Table of formation energies for crystals of space group Cm that contain arsenic

The following table collects the calculated formation energies of 8 crystals of space group Cm that contain arsenic. The calculations were carried out in VASP at the PBE level. The column of mean atomic masses does not derive from the calculations. It follows from the composition given by the formula.

```json
[
  {"crystal": "Al4GaBAs6", "formation energy (eV/atom)": -0.283, "mean atomic mass (u)": 53.17},
  {"crystal": "Ga3In3SbAs5", "formation energy (eV/atom)": -0.238, "mean atomic mass (u)": 87.50},
  {"crystal": "Ga2In2Sb3As", "formation energy (eV/atom)": -0.144, "mean atomic mass (u)": 101.16},
  {"crystal": "Al2In3BAs6", "formation energy (eV/atom)": -0.135, "mean atomic mass (u)": 71.56},
  {"crystal": "Al3Ga3Bi2Sb3As", "formation energy (eV/atom)": -0.122, "mean atomic mass (u)": 95.69},
  {"crystal": "In6SbAs2P3", "formation energy (eV/atom)": 0.021, "mean atomic mass (u)": 87.79},
  {"crystal": "SbAs6P5", "formation energy (eV/atom)": 0.065, "mean atomic mass (u)": 60.51},
  {"crystal": "In2B2AsN3", "formation energy (eV/atom)": 0.134, "mean atomic mass (u)": 46.03}
]
```

The highest formation energy in the table belongs to In2B2AsN3, with 0.134 eV/atom, and the lowest to Al4GaBAs6, with -0.283 eV/atom. For the crystals in the table, the mean atomic mass does not follow the formation energy in any evident way.